# Calculated density and mean nearest-neighbour distance for crystals that contain carbon

The 17 crystals that contain carbon in the table below are compared by their density and mean nearest-neighbour distance. Every entry is a calculated value, obtained with GFN1-xTB as implemented in tblite 0.8.0.

```
crystal,structure,density (g/cm³),mean nearest-neighbour distance (Å)
Si2C3,I-4m2,3.055,1.85
SiC3,Imm2,3.187,1.64
ZrSi4C5,Imm2,3.599,1.94
SiGeC6,P-4m2,4.260,1.70
Si4Ge2SnC3,I-4m2,4.394,2.08
HfSi5C6,Pm,4.501,1.94
GeC7,P-43m,4.560,1.65
TaSi8SnC10,Pm,4.578,1.93
Ti8C3N,C222,4.747,2.09
SiGe8C,Imm2,4.779,2.39
HfSi4C5,Cm,4.787,1.94
Ge5C,I-4m2,5.134,2.33
TaSi3Ge3C,Cm,5.409,2.14
Ti2VCN2,Immm,5.930,1.98
Ge4SnC5,I-4m2,6.204,1.99
HfV3C4,Pm-3m,8.205,2.13
V3WC4,P-3m1,8.682,2.09
```

As a rule, though not without exceptions, the density rises with the mean nearest-neighbour distance. The trend fails for SiGe8C against Ge4SnC5: SiGe8C leads in mean nearest-neighbour distance (2.39 Å against 1.99 Å), but its density is lower (4.779 g/cm³ against 6.204 g/cm³). A further departure from the trend concerns ZrSi4C5 and GeC7. Although the mean nearest-neighbour distance of ZrSi4C5 is larger, at 1.94 Å compared with 1.65 Å, its density is lower, with 3.599 g/cm³ against 4.560 g/cm³ for GeC7.